We calculated the elastic constant C11 and density of 6 crystals that contain hafnium with PBE in CP2K 2026.2 and list the results below. PBE tends to give slightly larger volumes than measured, which makes the densities slightly too low.

| crystal | C11 (GPa) | density (g/cm³) |
|---|---|---|
| HfNiSi (half-Heusler) | 281 | 9.12 |
| Hf2SiSnO8 (I-4m2) | 31 | 7.25 |
| HfTiC2 (P4/mmm) | 491 | 9.17 |
| MgHfAs2 (I-42d) | 66 | 5.18 |
| ZrHfTiSiO8 (I-4m2) | 341 | 5.60 |
| HfO2 (P4_2/nmc) | 356 | 10.55 |

Crystals with a higher elastic constant C11 tend to have a higher density as well. One departure from this trend concerns HfTiC2 and HfO2. Although the elastic constant C11 of HfTiC2 is higher (491 GPa versus 356 GPa), its density is lower (9.17 g/cm³ versus 10.55 g/cm³). The density ranges from 5.18 g/cm³ for MgHfAs2 to 10.55 g/cm³ for HfO2.